Calculated lattice parameter c and density for crystals of space group P4/mbm that contain boron

The table below lists lattice parameter c and density for 11 crystals of space group P4/mbm that contain boron, calculated with PBEsol in Quantum ESPRESSO.

\begin{tabular}{lrr}
\hline
crystal & c (Å) & density (g/cm³) \\
\hline
LaB2C2 & 3.91 & 5.4 \\
Nb3B2 & 3.27 & 8.0 \\
ScB2C2 & 3.20 & 3.4 \\
YB4 & 3.99 & 4.4 \\
LaB4 & 4.15 & 5.5 \\
Ta3B2 & 3.27 & 15.1 \\
RuRe2B2 & 3.60 & 15.4 \\
OsRe2B2 & 3.66 & 17.9 \\
CoRe2B2 & 3.39 & 15.4 \\
FeRe2B2 & 3.43 & 15.2 \\
YB2C2 & 3.51 & 4.5 \\
\hline
\end{tabular}

Among these crystals the lattice parameter c is largest for LaB4 (4.15 Å) and smallest for ScB2C2 (3.20 Å). No clear connection between the lattice parameter c and the density is apparent in these data.